Density and volume per atom for a set of crystals of space group I4/mmm

The following table covers 7 crystals of space group I4/mmm. The density and volume per atom given there were calculated in VASP with PBEsol. I should add that the mean atomic mass comes from the formula, not from the calculations.

| crystal | mean atomic mass (u) | density (g/cm³) | volume per atom (Å³) |
|---|---|---|---|
| Zr2W3N5 | 80.40 | 12.46 | 10.71 |
| Y2Sc2GaN5 | 40.75 | 5.49 | 12.32 |
| CeCu2Ge2 | 82.49 | 8.13 | 16.84 |
| BaCaPd4P4 | 72.70 | 6.87 | 17.58 |
| Zr2Pb3Se7 | 113.07 | 6.80 | 27.60 |
| Sr2ZnP2 | 60.51 | 3.50 | 28.69 |
| Ca4Bi2S | 87.19 | 4.67 | 30.99 |

Crystals with a higher density tend, on the whole, to have a smaller volume per atom. For BaCaPd4P4 and Y2Sc2GaN5 the tendency is reversed. The density is 6.87 g/cm³ for BaCaPd4P4 and 5.49 g/cm³ for Y2Sc2GaN5, while the volume per atom is 17.58 Å³ and 12.32 Å³, so that the volume per atom of BaCaPd4P4 is larger despite its higher density. One might expect BaCaPd4P4 to be less dense than Y2Sc2GaN5, since its atoms occupy more room. Its atoms are, however, heavier on average (72.70 u against 40.75 u), and this accounts for its higher density. At 12.46 g/cm³, the density of Zr2W3N5 is the highest in the table. That of Sr2ZnP2, at 3.50 g/cm³, is the lowest. Although the density of BaCaPd4P4 and that of Zr2Pb3Se7 are almost equal, at 6.87 g/cm³ and 6.80 g/cm³, their volume per atom differs clearly: 17.58 Å³ against 27.60 Å³.